## A table of Drude plasma energy, product of resistivity and mean free path and formation energy for crystals that contain carbon

For this part of the report we calculated the Drude plasma energy, product of resistivity and mean free path and formation energy of 6 crystals that contain carbon using PBEsol in VASP, and the results are collected in the table. We did not need any calculation for the mean atomic mass, because it comes straight from the formula.

| crystal | structure | Drude plasma energy (eV) | resistivity × mean free path (×10⁻¹⁶ Ω m²) | formation energy (eV/atom) | mean atomic mass (u) |
|---|---|---|---|---|---|
| WMoC | I4_1md | 4.8 | 11.410 | -0.0904 | 97.27 |
| LaNiC2 | Amm2 | 3.2 | 15.546 | -0.3030 | 55.41 |
| Ta2Mo2CN | I-4m2 | 4.3 | 12.204 | -0.5174 | 96.64 |
| Zr2Ta2CN | P3m1 | 2.9 | 17.087 | -0.9021 | 95.06 |
| Nb2VCN2 | I4mm | 6.9 | 5.453 | -0.9730 | 46.13 |
| Ti2CN | P4/mmm | 5.9 | 9.170 | -1.4578 | 30.44 |

When we compare the formation energy with the mean atomic mass, we see that a higher formation energy usually comes with a higher mean atomic mass. One case that goes against this is LaNiC2 compared with Ta2Mo2CN. With a formation energy of -0.3030 eV/atom against -0.5174 eV/atom, LaNiC2 has the higher formation energy, but its mean atomic mass of 55.41 u is lower than the 96.64 u of Ta2Mo2CN. WMoC comes out with the highest formation energy in the table, -0.0904 eV/atom, while Ti2CN has the lowest, -1.4578 eV/atom.